The table gives minimum direct gap, lattice parameter a and formation energy of 6 crystals with the wurtzite structure. These are calculated values, obtained with revPBE in SIESTA. The calculations do not give the mean atomic mass. The formula fixes it.

```
crystal,minimum direct gap (eV),a (Å),mean atomic mass (u),formation energy (eV/atom)
SiC,3.9,3.1068,20.05,-0.22
GaN,1.7,3.2505,41.87,-0.47
BeSe,4.3,3.6693,43.99,-0.71
ZnS,2.2,3.9140,48.72,-0.73
BeTe,3.5,4.0011,68.31,-0.25
SiSn,0.2,4.3210,73.40,0.16
```

Ranking by mean atomic mass gives the same ranking as by lattice parameter a, without exception. SiSn has the largest lattice parameter a in the table, at 4.3210 Å. SiC has the smallest, at 3.1068 Å.